## Computed elastic constant C44, elastic constant C11 and density of crystals of two elements

Calculations with PET-MAD-S 1.6, performed in UPET, yield the elastic constant C44, elastic constant C11 and density of the 8 crystals of two elements listed below. The mean atomic mass is determined by the formula alone and requires no calculation.

```
crystal   structure  mean atomic mass (u)  C44 (GPa)  C11 (GPa)  density (g/cm³)
TaIr3    Cu3Au type                 189.4      240.7     498.21           21.152
PdPt4          R-3m                 177.3       21.5     265.17           19.236
Cu2Ir     CdI2 type                 106.4       68.4     357.96           13.947
PtSn2      fluorite                 144.2       17.3     122.38           10.562
LuS       rock salt                 103.5       29.2     265.99            8.863
Al2Pb     CdI2 type                  87.1        0.8      65.12            6.602
YIn       CsCl type                 101.9       41.0      50.13            6.387
CO2        P4_12_12                  14.7      202.7     373.25            3.267
```

The highest elastic constant C11 in the table belongs to TaIr3, with 498.21 GPa, and the lowest to YIn, with 50.13 GPa. The elastic constant C11 and the elastic constant C44 tend to rise together across the table. The tendency does not hold for PdPt4 and YIn. With an elastic constant C11 of 265.17 GPa, PdPt4 exceeds YIn (50.13 GPa), but the elastic constant C44 of PdPt4, 21.5 GPa, is lower than that of YIn, 41.0 GPa.